Using VASP 6.6.1 with PBEsol, we computed the ionisation energy, electron affinity and surface energy of 10 films with (110) faces that contain germanium. The results are listed in the table.

| crystal | crystal structure | film | ionisation energy (eV) | electron affinity (eV) | surface energy (J/m²) |
|---|---|---|---|---|---|
| GeSnTeSe(110) | P4mm | 5.9 Å | 4.216 | 3.4 | 0.2 |
| GePbSeS(110) | Pmn2_1 | 7.6 Å | 4.260 | 3.6 | 0.4 |
| GeSe2(110) | I-42d | 8.2 Å | 6.032 | 4.6 | 0.5 |
| MgGeAs2(110) | I-42d | 10.6 Å | 5.215 | 4.3 | 0.7 |
| GeSnO4(110) | I4_1md | 6.9 Å | 8.070 | 6.2 | 1.1 |
| Si3GeC2(110) | C222_1 | 4.5 Å | 4.256 | 4.2 | 1.3 |
| TiWSi2Ge2(110) | F222 | 4.1 Å | 4.353 | 4.3 | 1.4 |
| ZrPtGe(110) | half-Heusler | 10.8 Å | 4.040 | 3.9 | 2.1 |
| TiPtGe(110) | half-Heusler | 10.5 Å | 4.337 | 4.2 | 2.2 |
| HfPtGe(110) | half-Heusler | 10.8 Å | 4.295 | 4.3 | 2.2 |

Of all the crystals in the table, GeSnO4(110) had the largest electron affinity (6.2 eV), and GeSnTeSe(110) had the smallest electron affinity (3.4 eV). I found that a higher ionisation energy usually went together with a larger electron affinity. An exception to this was GeSnTeSe(110): its ionisation energy (4.216 eV) was higher than that of ZrPtGe(110) (4.040 eV), but its electron affinity (3.4 eV) was smaller than that of ZrPtGe(110) (3.9 eV).